We calculated the maximum atomic spin moment and mean nearest-neighbour distance of 16 crystals that contain cobalt with PBEsol, using VASP 6.6.1, and list them in the table.

| crystal | structure | max. spin moment of an atom (μB) | mean nearest-neighbour distance (Å) |
|---|---|---|---|
| CoNiPd6 | P4/mmm | 2.0 | 2.6783 |
| CoMo7 | Cmmm | 1.3 | 2.6555 |
| CoAgAu2Sn4 | P2/m | 0.3 | 2.6513 |
| MnInCo | half-Heusler | 3.4 | 2.5683 |
| Fe3CoNiPt3 | P2/m | 2.8 | 2.5642 |
| Co3Pd | Cu3Au type | 1.7 | 2.5389 |
| Co3NiCu5Pt | P4mm | 1.7 | 2.4940 |
| Al6Co2NiPtRh2 | Imm2 | 0.5 | 2.4898 |
| Fe2Co2NiPt | P4mm | 2.6 | 2.4817 |
| TiAl2Co3 | P4/mmm | 0.4 | 2.4699 |
| Fe5Co2Pd2Pt | Amm2 | 2.8 | 2.4680 |
| Fe2Co3Ni3 | P4mm | 2.7 | 2.4514 |
| FeCoNiCu | Pmn2_1 | 2.5 | 2.4482 |
| MnCoAs2P2 | P2/m | 0.6 | 2.2952 |
| FeCoPt2B2 | Fmm2 | 2.3 | 2.2412 |
| Sc2CoGeN4 | P-6m2 | 1.7 | 1.9800 |

For these crystals, there is no evident connection between the maximum atomic spin moment and the mean nearest-neighbour distance. The largest mean nearest-neighbour distance belongs to CoNiPd6 (2.6783 Å) and the smallest to Sc2CoGeN4 (1.9800 Å).